Indium-doped crystals: calculated change in volume per atom and distance to the site's neighbours

The table lists the change in volume per atom and distance to the site's neighbours of 13 indium-doped crystals, calculated with r2SCAN+rVV10 in the unnamed plane-wave code.

\begin{tabular}{lrrrr}
\hline
crystal & crystal structure & defect & change in volume (\%) & mean distance to neighbours (Å) \\
\hline
Ca2NiN2 & I4/mmm & In-doped, cell of 30 atoms & 1.776 & 1.99 \\
Si3N4 & P31c & In-doped, cell of 28 atoms & 4.891 & 2.04 \\
Ti3PbO8 & Cmmm & In-doped, cell of 48 atoms & -0.316 & 2.14 \\
BiFeO3 & R3c & In-doped, cell of 40 atoms & 2.248 & 2.14 \\
Ta2VO6 & P4\_2/mnm & In-doped, cell of 36 atoms & 1.524 & 2.15 \\
PtN2 & Pa-3 & In-doped, cell of 48 atoms & 1.457 & 2.18 \\
Si3Ge11 & Cm & In-doped, cell of 28 atoms & 1.591 & 2.58 \\
Si2GeSn & Pm & In-doped, +1.5\% biaxial strain in the (010) plane, cell of 32 atoms & -0.244 & 2.59 \\
HgSe & zinc blende & In-doped, cell of 32 atoms & 0.875 & 2.62 \\
GaAs & Pa-3 & In-doped, cell of 32 atoms & 1.392 & 2.63 \\
TiAg & P4/nmm & In-doped, cell of 32 atoms & 0.783 & 2.93 \\
Li2MgBi & P4/mmm & In-doped, cell of 32 atoms & -0.465 & 3.08 \\
Sn2Pb4Te5Se & P3m1 & In-doped, cell of 36 atoms & -0.412 & 3.08 \\
\hline
\end{tabular}

On the whole, the distance to the site's neighbours tends to be smaller where the change in volume per atom is larger. In-doped GaAs does not follow this pattern: its change in volume per atom is larger than that of In-doped Ti3PbO8 (1.392 % against −0.316 %), yet its distance to the site's neighbours is larger (2.63 Å against 2.14 Å).